# Crystals that contain carbon: computed volume per atom and density of states near the Fermi level

Collected here are the volume per atom and density of states near the Fermi level of 14 crystals that contain carbon, as obtained from SCAN+rVV10 calculations in VASP 6.6.1.

| crystal | volume per atom (Å³) | DOS within 0.2 eV of the Fermi level (states/eV per atom) |
|---|---|---|
| Si3Ge3SnC (P3m1) | 19.7 | 0.0 |
| ZrSi3Ge3C (P3m1) | 19.6 | 0.1 |
| Si3Ge3PbC (P3m1) | 20.3 | 0.1 |
| Zr2Hf2C3N (R-3m) | 12.4 | 0.1 |
| MoC (P6_3/mmc) | 10.4 | 0.3 |
| Zr2Mo2C3N (R-3m) | 11.5 | 0.4 |
| Mo4C3 (Cmmm) | 11.1 | 0.4 |
| NbV5C3 (P31m) | 11.2 | 0.4 |
| Zr2V2C3N (R-3m) | 10.8 | 0.5 |
| Te2C (CdI2 type) | 20.8 | 0.6 |
| SmB5C (P4mm) | 9.5 | 0.6 |
| Hf5NbC3 (P31m) | 15.6 | 0.7 |
| Ti5NbC3 (P31m) | 13.2 | 0.8 |
| KC2 (I4/mmm) | 21.8 | 1.3 |

At one end of the range lies KC2, with a density of states near the Fermi level of 1.3 states/eV per atom. At the other lies Si3Ge3SnC, with 0.0 states/eV per atom. Judging from these values, volume per atom and density of states near the Fermi level are not related in any evident manner. The 3 crystals that contain germanium have a mean density of states near the Fermi level of 0.1 states/eV per atom, the others one of 0.6 states/eV per atom.

Calculations of this kind do not show whether all of these crystals can be made, and some of them exist only on paper.